We calculated elastic constant C12 and elastic constant C33 for 13 crystals that contain potassium. The method was PET-MAD-S 1.6+D3(BJ) and the program was UPET. The results are collected in the table below. The mean atomic mass follows from the formula alone. No calculation of the crystal is needed for it.

| crystal | C12 (GPa) | mean atomic mass (u) | C33 (GPa) |
|---|---|---|---|
| KCoO2 (R-3m) | 77 | 33 | 292 |
| K5LiS3 (P-62m) | 29 | 33 | 18 |
| K5CuS3 (P-62m) | 28 | 39 | 30 |
| KNaSe (P4/nmm) | 15 | 47 | 41 |
| KYS2 (R-3m) | 24 | 48 | 80 |
| K4SrSe2F2 (P4/mmm) | 19 | 49 | 15 |
| CsKF2 (P4/mmm) | 31 | 53 | 62 |
| KSbS2 (R-3m) | 22 | 56 | 66 |
| KGaTeS (R3m) | 17 | 67 | 59 |
| KLuS2 (R-3m) | 26 | 70 | 85 |
| KLaBr4 (R-3m) | 18 | 83 | 24 |
| KAgTe (P4/nmm) | 10 | 92 | 44 |
| KHgSb (P6_3/mmc) | 27 | 120 | 24 |

The highest elastic constant C33 in this set belongs to KCoO2, and the lowest elastic constant C33 belongs to K4SrSe2F2. Their values are 292 GPa and 15 GPa. The elastic constant C33 and the elastic constant C12 show no clear relation in this table.